## Summary of mean nearest-neighbour distance, lattice parameter c and maximum zone-centre phonon frequency without LO shift for crystals of space group P3_121

Listed here are 7 crystals of space group P3_121 with their mean nearest-neighbour distance, lattice parameter c and maximum zone-centre phonon frequency without LO shift, all calculated at the PBE level using GPAW 26.7.0.

```
crystal	mean nearest-neighbour distance (Å)	c (Å)	max. phonon at Γ, no LO shift (cm⁻¹)
BeH2	1.431	4.582	2053.26
BeF2	1.574	5.300	847.11
SiO2	1.636	5.519	1128.27
BeCl2	2.044	6.615	585.41
BeBr2	2.209	7.127	519.41
Se	2.407	5.056	226.03
Te	2.884	5.944	129.62
```

On the whole, the maximum zone-centre phonon frequency without LO shift is lower where the mean nearest-neighbour distance is larger. The tendency does not hold for SiO2 against BeF2: the mean nearest-neighbour distance is larger for SiO2 (1.636 Å against 1.574 Å), whereas its maximum zone-centre phonon frequency without LO shift is higher (1128.27 cm⁻¹ against 847.11 cm⁻¹).